### Crystals of space group P6/mmm that contain boron compared by bulk modulus, elastic constant C11 and product of resistivity and mean free path

Here we collect 6 crystals of space group P6/mmm that contain boron and list their bulk modulus, elastic constant C11 and product of resistivity and mean free path. All values were calculated with r2SCAN, using VASP 6.6.1.

<table>
<tr><th>crystal</th><th>bulk modulus (GPa)</th><th>C11 (GPa)</th><th>resistivity × mean free path (×10⁻¹⁶ Ω m²)</th></tr>
<tr><td>ZrB2</td><td>243.5</td><td>579</td><td>22.75</td></tr>
<tr><td>YB2</td><td>167.0</td><td>367</td><td>12.16</td></tr>
<tr><td>AlB2</td><td>193.4</td><td>600</td><td>9.26</td></tr>
<tr><td>NbB2</td><td>297.2</td><td>609</td><td>6.04</td></tr>
<tr><td>TaB2</td><td>316.0</td><td>617</td><td>5.74</td></tr>
<tr><td>MoB2</td><td>313.3</td><td>618</td><td>5.23</td></tr>
</table>

- In most cases, going to a crystal with a higher elastic constant C11 brings a smaller product of resistivity and mean free path.
- A counterexample is ZrB2, which has a higher elastic constant C11 than YB2 (579 GPa against 367 GPa) and still a product of resistivity and mean free path that is larger (22.75 ×10⁻¹⁶ Ω m² against 12.16 ×10⁻¹⁶ Ω m²).
- The largest product of resistivity and mean free path in the table belongs to ZrB2, at 22.75 ×10⁻¹⁶ Ω m², and the smallest to MoB2, at 5.23 ×10⁻¹⁶ Ω m².